## Computed substitution energy, change in volume per atom and distance to the site's neighbours for arsenic-doped crystals

The table lists the substitution energy, change in volume per atom and distance to the site's neighbours of 11 arsenic-doped crystals, calculated with PBEsol in the unnamed code.

```
crystal,crystal structure,defect,substitution energy (eV),change in volume (%),mean distance to neighbours (Å)
InSb,zinc blende,"As-doped, cell of 32 atoms",-0.1,-1.307,2.67
Nb3Sb,Pm-3n,"As-doped, cell of 32 atoms",-0.2,-1.034,2.87
Sr2Ni2SiGe,Pmm2,"As-doped, cell of 24 atoms",-1.0,-0.449,2.36
ZrSe2,P2_1/c,"As-doped, cell of 24 atoms",1.7,-0.075,2.75
TaAl3,I4/mmm,"As-doped, cell of 36 atoms",1.1,0.159,2.83
Hf3Si2,P4/mbm,"As-doped, cell of 30 atoms",-0.2,0.257,2.74
ZrTiSi2Ge2,C2,"As-doped, cell of 36 atoms",-0.3,0.379,2.96
MgCd5S6,P3m1,"As-doped, cell of 36 atoms",2.4,0.587,2.57
Mg2Zn2BeS5,R3m,"As-doped, cell of 40 atoms",2.8,0.734,2.34
TiO2,Pnma,"As-doped, cell of 24 atoms",6.8,5.096,2.49
IrO2,P4_2/mnm,"As-doped, cell of 24 atoms",4.1,5.544,2.20
```

A larger change in volume per atom tended to go with a higher substitution energy. As-doped ZrTiSi2Ge2 (change in volume per atom 0.379 %, substitution energy -0.3 eV) and As-doped InSb (change in volume per atom -1.307 %, substitution energy -0.1 eV) did not fit: the crystal with the larger change in volume per atom had the lower substitution energy.

As-doped Hf3Si2 and As-doped ZrSe2 formed a further exception. As-doped Hf3Si2 had the larger change in volume per atom (0.257 % against -0.075 %), yet its substitution energy was lower (-0.2 eV against 1.7 eV). As-doped IrO2 had the largest change in volume per atom, at 5.544 %, and As-doped InSb the smallest, at -1.307 %. Each defect was neutral. Its energy was referenced to the pure elements, with which atoms were exchanged.